The following table gathers calculated longitudinal speed of sound and transverse speed of sound for 17 crystals that contain indium. The calculations were performed in MACE 0.3.16 at the MACE-MPA-0 level.

| crystal | structure | longitudinal speed of sound (km/s) | transverse speed of sound (km/s) |
|---|---|---|---|
| AlIn5P6 | Cm | 5.2 | 2.712 |
| In4AsP3 | R-3m | 4.4 | 2.331 |
| GaInCu2O4 | P-6m2 | 5.6 | 2.705 |
| Sc2InCo | P4/mmm | 4.8 | 2.538 |
| AlGaIn6P8 | Pm | 5.1 | 2.691 |
| LaInPt | P-62m | 3.5 | 1.835 |
| AlGa4InP6 | R3 | 5.9 | 3.243 |
| ScGa3In2N6 | P31m | 5.6 | 3.053 |
| GaIn3P4 | Pmm2 | 5.0 | 2.656 |
| ScGa3In2N6 | Cm | 5.9 | 3.206 |
| In2AsP | P4/nmm | 4.2 | 2.192 |
| In2Ni3Au | P-3m1 | 4.1 | 1.821 |
| AlInCu2O4 | P-3m1 | 5.8 | 2.755 |
| Al3InO6 | R3 | 8.3 | 4.672 |
| GaInCdS4 | P222 | 3.9 | 2.133 |
| InCuSe2 | Amm2 | 3.5 | 1.639 |
| AlGaIn2Sb2As2 | Fmm2 | 4.0 | 2.104 |

On the whole, crystals with a higher longitudinal speed of sound also have a higher transverse speed of sound, though the tendency is not without exceptions. Compare In2Ni3Au with GaInCdS4. With 4.1 km/s against 3.9 km/s, In2Ni3Au has a higher longitudinal speed of sound, yet its transverse speed of sound of 1.821 km/s is lower than the 2.133 km/s of GaInCdS4. Not all of these crystals need be obtainable in practice, and calculations of this sort cannot settle the matter. Some exist only on paper.